### Results for crystals of space group P-3m1: mean nearest-neighbour distance and formation energy

I've put the mean nearest-neighbour distance and formation energy of 9 crystals of space group P-3m1 into the table below. The figures come from MACE-MPA-0 calculations run in MACE 0.3.16.

```
crystal,mean nearest-neighbour distance (Å),formation energy (eV/atom)
AlGaHg2O4,2.10,-1.6030
ZnCd2O3,2.29,-1.2157
NiCu3Pt2,2.60,-0.0629
In2O3,2.18,-1.5776
Ga4In2Au3,2.70,-0.2289
Ba2SrSn3O9,2.25,-2.3306
ScGa3Cu4O8,1.91,-1.7101
Co2Cu,2.48,0.0712
Fe5CoSe6,2.51,-0.0895
```

If you compare two crystals, the one with the higher formation energy usually has the larger mean nearest-neighbour distance as well. The trend breaks down for Co2Cu and Ga4In2Au3. Although Co2Cu has the higher formation energy of the two (0.0712 eV/atom and −0.2289 eV/atom), its mean nearest-neighbour distance is smaller than that of Ga4In2Au3 (2.48 Å and 2.70 Å). The mean nearest-neighbour distance ranges from 1.91 Å for ScGa3Cu4O8 up to 2.70 Å for Ga4In2Au3.